Calculated maximum atomic spin moments are given for 18 crystals that contain phosphorus, using PBE as implemented in GPAW 26.7.0. Mean atomic masses follow directly from the chemical formulae and were not computed.

| crystal | structure | mean atomic mass (u) | max. spin moment of an atom (μB) |
|---|---|---|---|
| MnFeP2O6 | Cm | 26.9 | 4.4 |
| VMn2PO7 | Cm | 27.6 | 4.2 |
| MnZnPI | P3m1 | 69.5 | 4.1 |
| K2MnPI | Ima2 | 58.2 | 4.1 |
| Mn2PF | Cm | 40.0 | 3.7 |
| TaOsP2O8 | I-4 | 46.8 | 3.1 |
| MnPC | Pmm2 | 32.6 | 3.0 |
| CoPO4 | P3_121 | 25.7 | 2.9 |
| Mn3Co4WP4 | Pm | 59.0 | 2.8 |
| Cr2BiP | P-6m2 | 86.0 | 2.7 |
| Fe4AsP | P4mm | 54.9 | 2.2 |
| FeNiP | Pm | 48.5 | 2.0 |
| NiSnP2O8 | C2/m | 30.6 | 1.7 |
| Li2CrCoP2 | P-4m2 | 31.1 | 1.6 |
| Li4Fe3MoP4 | Amm2 | 34.6 | 1.4 |
| MgVAsP | P-3m1 | 45.3 | 0.8 |
| Cu4P2O9 | P-1 | 30.7 | 0.6 |
| CeRuPO | P4/nmm | 72.0 | 0.5 |

With 4.4 μB, the maximum atomic spin moment of MnFeP2O6 is the largest in the set. At the other end, CeRuPO has 0.5 μB. We see no systematic dependence of maximum atomic spin moment on mean atomic mass here. Crystals that contain manganese (7 in total) have a mean maximum atomic spin moment of 3.8 μB, against 1.8 μB for the others. As with any such calculation, the results leave open whether all of these crystals can be made. Several exist only on paper.